**Ionisation energy, electron affinity and minimum direct gap for a set of films that contain indium**

The table lists 14 films that contain indium together with their ionisation energy, electron affinity and minimum direct gap, calculated with PBEsol in VASP.

```json
[
  {"crystal": "InAuSb2(11-20)", "crystal structure": "P3m1", "film": "6.4 Å", "ionisation energy (eV)": 4.76, "electron affinity (eV)": 4.556, "minimum direct gap (eV)": 0.3},
  {"crystal": "ScAlIn2N4(010)", "crystal structure": "–", "film": "9 Å, Al at the surface", "ionisation energy (eV)": 4.80, "electron affinity (eV)": 4.000, "minimum direct gap (eV)": 1.1},
  {"crystal": "In2SbP(11-20)", "crystal structure": "–", "film": "9 Å, Sb at the surface", "ionisation energy (eV)": 4.85, "electron affinity (eV)": 3.928, "minimum direct gap (eV)": 0.9},
  {"crystal": "Ga2In2Sb3P(11-20)", "crystal structure": "–", "film": "9 Å, P at the surface", "ionisation energy (eV)": 4.99, "electron affinity (eV)": 3.924, "minimum direct gap (eV)": 1.1},
  {"crystal": "In5As3P2(11-20)", "crystal structure": "R3m", "film": "6.4 Å", "ionisation energy (eV)": 5.03, "electron affinity (eV)": 4.596, "minimum direct gap (eV)": 0.7},
  {"crystal": "In3As2N(11-20)", "crystal structure": "P3m1", "film": "8.1 Å", "ionisation energy (eV)": 5.05, "electron affinity (eV)": 4.495, "minimum direct gap (eV)": 0.6},
  {"crystal": "In4AsP3(11-20)", "crystal structure": "–", "film": "10 Å, As at the surface", "ionisation energy (eV)": 5.09, "electron affinity (eV)": 4.160, "minimum direct gap (eV)": 1.0},
  {"crystal": "InAgO2(11-20)", "crystal structure": "R-3m", "film": "9.9 Å", "ionisation energy (eV)": 5.12, "electron affinity (eV)": 4.678, "minimum direct gap (eV)": 0.4},
  {"crystal": "AlIn4As5(100)", "crystal structure": "I-4m2", "film": "4.3 Å", "ionisation energy (eV)": 5.15, "electron affinity (eV)": 3.701, "minimum direct gap (eV)": 1.4},
  {"crystal": "LaInO3(100)", "crystal structure": "Pnma", "film": "5.9 Å", "ionisation energy (eV)": 5.45, "electron affinity (eV)": 3.173, "minimum direct gap (eV)": 2.3},
  {"crystal": "AlGa3In2N6(10-10)", "crystal structure": "P31m", "film": "14.8 Å", "ionisation energy (eV)": 5.48, "electron affinity (eV)": 4.248, "minimum direct gap (eV)": 1.2},
  {"crystal": "GaInSeS(100)", "crystal structure": "Pmn2_1", "film": "7.7 Å", "ionisation energy (eV)": 5.74, "electron affinity (eV)": 4.597, "minimum direct gap (eV)": 1.2},
  {"crystal": "LiInSe2(010)", "crystal structure": "Pna2_1", "film": "4.2 Å", "ionisation energy (eV)": 6.19, "electron affinity (eV)": 3.908, "minimum direct gap (eV)": 2.3},
  {"crystal": "RbInBr4(010)", "crystal structure": "P2_1/c", "film": "10.8 Å", "ionisation energy (eV)": 6.75, "electron affinity (eV)": 4.455, "minimum direct gap (eV)": 2.6}
]
```

With respect to the minimum direct gap, the extremes are RbInBr4(010) at 2.6 eV and InAuSb2(11-20) at 0.3 eV. Crystals with a larger minimum direct gap tend to have a higher ionisation energy as well. A counterexample is provided by ScAlIn2N4(010) and InAgO2(11-20). The minimum direct gap is 1.1 eV for ScAlIn2N4(010) and 0.4 eV for InAgO2(11-20), so that of ScAlIn2N4(010) is larger. The ionisation energy is 4.80 eV for ScAlIn2N4(010) and 5.12 eV for InAgO2(11-20), so that of ScAlIn2N4(010) is lower.